The table below lists the maximum gap near the Fermi level, change in volume per atom and distance to the site's neighbours of 9 point defects in crystals that contain tin, calculated with PBEsol in CP2K.

| crystal | crystal structure | defect | max. gap near the Fermi level (eV) | change in volume (%) | mean distance to neighbours (Å) |
|---|---|---|---|---|---|
| TiNiSn | I-4m2 | 25% Nb, +0.75% biaxial strain in the (001) plane | 0.57 | 0.46 | 2.565 |
| Si3SnO8 | Immm | 8.33% Ga | 2.99 | 1.73 | 1.966 |
| SnC | P6_3mc | 16.7% Ga | 1.10 | -3.66 | 2.112 |
| GeSnO4 | Cmmm | 12.5% Ta | 0.47 | 2.24 | 1.987 |
| SnS2 | Fd-3m | Br-doped, cell of 24 atoms | 0.89 | 1.52 | 2.932 |
| Sn2Pb4Te5Se | P3m1 | Ag-doped, cell of 36 atoms | 0.33 | -2.05 | 3.064 |
| SnSiO4 | P2_1 | 6.25% F | 1.98 | 2.81 | 1.986 |
| Si2Sn | F222 | 10% Bi, +1.6% biaxial strain in the (110) plane | 0.23 | 0.42 | 2.712 |
| SnTe | rock salt | 12.5% S | 0.24 | -1.94 | 3.068 |

Of the crystals in the table, Si3SnO8 with 8.33% Ga has the largest maximum gap near the Fermi level, at 2.99 eV, and Si2Sn with 10% Bi has the smallest, at 0.23 eV. There is a broad tendency for the maximum gap near the Fermi level to move opposite to the distance to the site's neighbours, so that a larger distance to the site's neighbours mostly comes with a smaller maximum gap near the Fermi level. Not every pair follows it, however. For Br-doped SnS2 the distance to the site's neighbours is 2.932 Å and for GeSnO4 with 12.5% Ta it is 1.987 Å, so Br-doped SnS2 has the larger distance to the site's neighbours, but its maximum gap near the Fermi level of 0.89 eV is larger than the 0.47 eV found for GeSnO4 with 12.5% Ta. The crystals GeSnO4 with 12.5% Ta and SnSiO4 with 6.25% F have nearly the same distance to the site's neighbours, 1.987 Å and 1.986 Å, but their maximum gap near the Fermi level differs clearly, at 0.47 eV and 1.98 eV. Taking only the 3 crystals that contain oxygen, the maximum gap near the Fermi level averages 1.81 eV, whereas the others average 0.56 eV.